### Results for point defects in crystals that contain antimony: defect formation energy and maximum atomic spin moment

For 7 point defects in crystals that contain antimony, the defect formation energy and maximum atomic spin moment were calculated with PBEsol using VASP 6.6.1, and the results are gathered in the following table.

| crystal | crystal structure | defect | defect formation energy (eV) | max. spin moment of an atom (μB) |
|---|---|---|---|---|
| MnIrSb | half-Heusler | Ir-on-Mn antisite, cell of 24 atoms | 0.99 | 3.423 |
| NaMnSb | P4/nmm | Sb-on-Na antisite, cell of 24 atoms | 1.31 | 3.540 |
| MnCuSb | I-4m2 | Cu-on-Sb antisite, cell of 24 atoms | 1.44 | 3.885 |
| CrSb2 | I4/mcm | Sb-on-Cr antisite, cell of 24 atoms | 1.72 | 2.216 |
| In5SbAs4 | R3m | In-on-As antisite (site 1 of 4), cell of 30 atoms | 1.83 | 0.001 |
| Li2NbSbO6 | R-3 | Li vacancy, cell of 39 atoms | 5.13 | 0.096 |
| CsSbP2O8 | P-3 | P vacancy, cell of 35 atoms | 11.04 | 0.441 |

Within this set, the P vacancy in CsSbP2O8 has the highest defect formation energy, at 11.04 eV, whereas the Ir-on-Mn antisite in MnIrSb has the lowest defect formation energy, at 0.99 eV. Looking across the table, the defect formation energy is mostly lower where the maximum atomic spin moment is larger, even if this does not hold for every pair of crystals. The comparison between the Cu-on-Sb antisite in MnCuSb and the Ir-on-Mn antisite in MnIrSb does not fit this picture. The maximum atomic spin moment of the Cu-on-Sb antisite in MnCuSb is 3.885 μB, larger than the 3.423 μB of the Ir-on-Mn antisite in MnIrSb, but the defect formation energy of the Cu-on-Sb antisite in MnCuSb is higher, at 1.44 eV compared with 0.99 eV. Averaging the defect formation energy separately gives 1.25 eV for the 3 crystals that contain manganese and 4.93 eV for the rest of the table.

The defects considered here are neutral, and their energies refer to atoms exchanged with the pure elements.